## Distance to the site's neighbours, substitution energy, maximum gap near the Fermi level and change in volume per atom of point defects in crystals that contain phosphorus

The table below lists the distance to the site's neighbours, substitution energy, maximum gap near the Fermi level and change in volume per atom of 6 point defects in crystals that contain phosphorus, as calculated with PBE+D3 in CP2K.

| crystal | crystal structure | defect | mean distance to neighbours (Å) | substitution energy (eV) | max. gap near the Fermi level (eV) | change in volume (%) |
|---|---|---|---|---|---|---|
| Al4AsP3 | Amm2 | Te-doped, −1.2% biaxial strain in the (001) plane, cell of 32 atoms | 2.6439 | 1.20 | 1.02 | 0.7 |
| Al2GaAsP2 | P3m1 | Zn-doped, cell of 24 atoms | 2.4267 | 1.10 | 1.24 | −0.4 |
| Cd2PCl | R3m | S-doped, +2.4% biaxial strain in the (0001) plane, cell of 28 atoms | 2.5938 | 0.13 | 0.51 | −0.1 |
| Al2AsP | R3m | Sn-doped, cell of 28 atoms | 2.6521 | 1.98 | 1.43 | 2.3 |
| Al7As6P | Imm2 | Cd-doped, cell of 28 atoms | 2.5838 | 1.48 | 1.44 | 1.4 |
| GaIn2P3 | P3m1 | Zn-doped, cell of 24 atoms | 2.3814 | 0.32 | 0.55 | −2.7 |

The maximum gap near the Fermi level and the substitution energy tend to increase together: where the maximum gap near the Fermi level is larger, the substitution energy is mostly higher too. One departure from this pattern concerns Zn-doped Al2GaAsP2 and Te-doped Al4AsP3. The maximum gap near the Fermi level of Zn-doped Al2GaAsP2 is larger (1.24 eV against 1.02 eV), while its substitution energy is lower (1.10 eV against 1.20 eV). Of all entries, the maximum gap near the Fermi level is largest for Cd-doped Al7As6P and smallest for S-doped Cd2PCl, the values being 1.44 eV and 0.51 eV respectively. The defects are neutral, and their energies refer to atoms exchanged with the pure elements.